# A table of formation energy and density of states near the Fermi level for crystals that contain boron

We calculated the formation energy and density of states near the Fermi level of 10 crystals that contain boron with PBEsol in ABINIT, and the results are listed below. Unlike the other columns, the mean atomic mass needs no calculation: it comes straight from the formula.

| crystal | structure | formation energy (eV/atom) | mean atomic mass (u) | DOS within 0.2 eV of the Fermi level (states/eV per atom) |
|---|---|---|---|---|
| MgMn2B2 | Cmmm | −0.336 | 31 | 0.642 |
| AlBSb2 | R3m | 0.326 | 70 | 0.073 |
| AgSiB | P6_3/mmc | 0.385 | 49 | 0.145 |
| AlB3As2P2 | R3m | −0.076 | 34 | 0.200 |
| RuB2 | P6_3/mmc | −0.317 | 41 | 0.351 |
| OsB2 | Pmmn | −0.235 | 71 | 0.203 |
| YB2 | P6/mmm | −0.633 | 37 | 0.324 |
| InBP2 | P-4m2 | 0.032 | 47 | 0.083 |
| NbB2 | P6/mmm | −0.791 | 38 | 0.333 |
| B3AsN4 | P-43m | −0.066 | 20 | 0.288 |

No crystal here goes above the density of states near the Fermi level of MgMn2B2, which is 0.642 states/eV per atom, or below that of AlBSb2, which is 0.073 states/eV per atom. As a rule of thumb, the density of states near the Fermi level tends to be lower where the formation energy is higher. There are exceptions. MgMn2B2 goes against this: its formation energy is higher than that of NbB2 (−0.336 eV/atom against −0.791 eV/atom), yet its density of states near the Fermi level is higher (0.642 states/eV per atom against 0.333 states/eV per atom). RuB2 and YB2 also go against the trend: RuB2 has the higher formation energy (−0.317 eV/atom against −0.633 eV/atom), yet its density of states near the Fermi level of 0.351 states/eV per atom is higher than the 0.324 states/eV per atom of YB2.